**Crystals that contain indium: volume per atom and formation energy**

I calculated the volume per atom and formation energy of 13 crystals that contain indium with PBEsol, using VASP, and collected the results in the table below. The mean atomic mass follows from the chemical formula alone, so it is not a computed result.

| crystal | structure | mean atomic mass (u) | volume per atom (Å³) | formation energy (eV/atom) |
|---|---|---|---|---|
| In3Sb2P | P3m1 | 103.2 | 31.43 | -0.069 |
| LiGaInPt | F-43m | 96.6 | 15.81 | -0.547 |
| In8AsP7 | Fmm2 | 75.6 | 25.72 | -0.201 |
| Rb2InAgBr3Cl3 | Fmm2 | 74.0 | 29.63 | -1.313 |
| In6S7 | P2_1/m | 70.3 | 22.59 | -0.548 |
| In6WO12 | R-3 | 56.0 | 12.36 | -1.782 |
| Ga2InBiO6 | P-3m1 | 55.9 | 12.46 | -1.655 |
| NbInO3 | R3m | 51.1 | 13.37 | -2.087 |
| Sc2Ga2InN5 | Imm2 | 41.4 | 10.79 | -0.836 |
| Sc3AlIn2N6 | Pmm2 | 39.6 | 11.26 | -1.119 |
| LiInFe4O8 | F-43m | 33.8 | 10.79 | -1.325 |
| Al5InPN5 | P3m1 | 29.2 | 12.55 | -0.968 |
| Li3InO2 | Cmme | 27.9 | 13.83 | -1.295 |

- Averaged over the 3 crystals that contain phosphorus, the volume per atom is 23.23 Å³. For the rest it is 15.29 Å³.
- Most crystals with a larger volume per atom also come out with a higher mean atomic mass.
- This does not hold for Li3InO2 and In6WO12: Li3InO2 has the larger volume per atom of the two, 13.83 Å³ against 12.36 Å³, and still the lower mean atomic mass, 27.9 u against 56.0 u.
- The tendency likewise fails for Al5InPN5 against Sc2Ga2InN5. The volume per atom is larger for Al5InPN5 (12.55 Å³) than for Sc2Ga2InN5 (10.79 Å³), while the mean atomic mass is lower for Al5InPN5 (29.2 u) than for Sc2Ga2InN5 (41.4 u).